This entry records distance to the site's neighbours, gap between filled and empty levels, change in volume per atom and maximum atomic spin moment for 7 point defects in crystals that contain sulfur. None of the values are measured: each comes from a PBE+D3(BJ) calculation in the unnamed plane-wave code.

| crystal | crystal structure | defect | mean distance to neighbours (Å) | gap between filled and empty levels (eV) | change in volume (%) | max. spin moment of an atom (μB) |
|---|---|---|---|---|---|---|
| SiSeS | Pban | As-doped, cell of 48 atoms | 2.36 | 0.52 | −0.557 | 0.26 |
| AlS | P6_3mc | Sb-doped, cell of 48 atoms | 2.60 | 0.22 | 1.009 | 0.19 |
| ZrSn2SeS5 | P3m1 | 2.86% As | 2.68 | 0.09 | −0.031 | 0.25 |
| WMo3Se3S5 | Pm | Fe-doped, cell of 24 atoms | 2.36 | 0.05 | −0.490 | 1.75 |
| MoS2 | P6_3/mmc | Fe-doped, +0.75% biaxial strain in the (0001) plane, cell of 24 atoms | 2.33 | 0.04 | −0.543 | 1.78 |
| ZrTiS4 | P-3m1 | V-doped, cell of 24 atoms | 2.40 | 0.00 | −1.415 | 0.91 |
| WMoS4 | P-3m1 | Bi-doped, cell of 48 atoms | 2.61 | 0.00 | 2.295 | 0.15 |

The 3 crystals that contain molybdenum have a mean gap between filled and empty levels of 0.03 eV, against 0.21 eV for the others. No obvious pattern links the gap between filled and empty levels of these crystals to their maximum atomic spin moment.